The volume per atom, band gap and density of crystals that contain silver

Using the unnamed code at the r2SCAN+D3(BJ)-ATM level, we calculated the volume per atom, band gap and density of 16 crystals that contain silver. The table summarizes the results. The mean atomic mass requires no calculation, as the formula determines it.

```
crystal             volume per atom (Å³)  band gap (eV)  density (g/cm³)  mean atomic mass (u)
AlGaAg2O4 (R-3m)                    11.4            1.5             6.85                 47.06
ZrZnAgC2 (I-4m2)                    18.8            0.0             5.11                 57.70
ZnCuAgSnS4 (I-4)                    21.0            0.4             4.77                 60.47
Ca3Ag3As2P (P-6)                    20.5            0.0             5.61                 69.41
Cd2AgCCl (P4/mmm)                   18.2            1.0             6.93                 76.03
Cd2AgCCl (Imma)                     18.3            1.4             6.89                 76.03
Ag4SO (P-43m)                       21.3            1.1             6.23                 79.92
Cu5Ag3 (I4/mmm)                     13.6            0.0             9.80                 80.17
Zn3Ag3Ge2 (Pmm2)                    16.3            0.0             8.47                 83.13
GaAgSe2 (I-42d)                     24.6            0.9             5.67                 83.88
YAgTeO (P3m1)                       22.9            0.0             6.16                 85.09
Cu2Ag3 (P4/nmm)                     14.8            0.0            10.13                 90.14
AlAg7 (Fm-3m)                       16.8            0.0             9.68                 97.76
InAg3 (Cu3Au type)                  18.1            0.0            10.05                109.61
Ag5Sn (R32)                         18.0            0.0            10.14                109.68
AgInTe2 (I-42d)                     33.6            0.6             5.90                119.47
```

Crystals with a higher density tend to have a smaller volume per atom. Compared with AlGaAg2O4, InAg3 has a higher density, 10.05 g/cm³ against 6.85 g/cm³, and nevertheless a larger volume per atom, 18.1 Å³ against 11.4 Å³. The higher density of InAg3 relative to AlGaAg2O4 arises from its heavier atoms, with a mean atomic mass of 109.61 u compared with 47.06 u. This outweighs its larger volume per atom. YAgTeO and ZrZnAgC2 break the trend as well: the density of YAgTeO is higher (6.16 g/cm³ against 5.11 g/cm³), while its volume per atom is larger (22.9 Å³ against 18.8 Å³). Although the atoms of YAgTeO occupy more volume than those of ZrZnAgC2, they are heavier on average (85.09 u against 57.70 u), and this accounts for the higher density of YAgTeO.